For this screening we calculated the transverse speed of sound, longitudinal speed of sound, volume per atom and bulk modulus of 18 crystals that contain silicon using PET-MAD-S 1.6 as implemented in UPET, and the results are collected in the table.

```
crystal	structure	transverse speed of sound (km/s)	longitudinal speed of sound (km/s)	volume per atom (Å³)	bulk modulus (GPa)
BaAl4Si3	P4/mmm	2.542	4.9	21.396	50
Cu4SiGeTe6	Cm	1.990	3.8	26.499	55
CdSiAs2	I-42d	2.600	4.7	23.973	64
Zn3CuSiSn3P8	C2	3.019	5.4	21.331	72
Zn2Cu2SiSn3P8	C2	2.772	5.2	20.955	73
CdSi4	Fmmm	2.216	5.1	18.841	76
SiGe	P-6m2	3.553	6.0	21.386	77
Si12Ge3Sn	R3m	3.860	6.7	21.435	80
TaSi4Ge4C	R3m	2.565	5.0	19.290	84
Zr4SiGe7	Cm	3.203	5.4	18.160	105
MgSiO3	R-3c	4.424	7.8	10.475	112
Hf3Ti3Si4	Amm2	3.364	5.6	16.596	125
Ti2WSi6	C2/m	4.258	6.9	13.723	143
NaLiSi4N6	Cm	6.290	10.4	10.167	174
Mo2Si3C5	Imm2	4.040	7.9	11.343	197
SiC	zinc blende	7.317	11.6	10.348	204
VWSiC	Pmm2	3.487	6.3	12.507	220
ZnSiO3	R3c	5.213	9.0	8.391	250
```

There is a general tendency for a higher longitudinal speed of sound to come with a higher transverse speed of sound, with some exceptions. Compare CdSiAs2 with CdSi4: the transverse speed of sound is higher for CdSiAs2 (2.600 km/s against 2.216 km/s), while the longitudinal speed of sound is lower (4.7 km/s against 5.1 km/s). For the 3 entries that contain copper, the mean transverse speed of sound comes to 2.594 km/s, while the remaining crystals average 3.929 km/s.